For each of 7 point defects in crystals that contain oxygen, the file records the maximum gap near the Fermi level and maximum atomic spin moment as calculated with PBE0 using VASP 6.6.1. Structures were taken as relaxed with r2SCAN prior to the calculations reported here.

```
crystal   crystal structure                                      defect  max. gap near the Fermi level (eV)  max. spin moment of an atom (μB)
LuAlO3                  R3c                                    12.5% Cd                               5.475                             0.113
CaAs2O6               P-31m                  Sn-doped, cell of 27 atoms                               4.964                             0.083
Mg5ZnO6                C2/m  Mg vacancy (site 3 of 3), cell of 23 atoms                               4.739                             0.265
MgScGaO4                R3m                  Li-doped, cell of 28 atoms                               4.584                             0.235
GaHO2                Pmn2_1                  Mg-doped, cell of 32 atoms                               4.471                             0.364
K2MoO4               spinel                                     12.5% V                               4.130                             0.266
WSnO4                 P2_13                  Ga-doped, cell of 24 atoms                               2.954                             0.461
```

Crystals with a larger maximum gap near the Fermi level generally have a smaller maximum atomic spin moment, although the pattern is not without exceptions. One counter-example is LuAlO3 with 12.5% Cd, whose maximum gap near the Fermi level of 5.475 eV is larger than the 4.964 eV of Sn-doped CaAs2O6. Even so, its maximum atomic spin moment is larger, at 0.113 μB compared with 0.083 μB. The largest maximum gap near the Fermi level in the table belongs to LuAlO3 with 12.5% Cd (5.475 eV), and the smallest to Ga-doped WSnO4 (2.954 eV).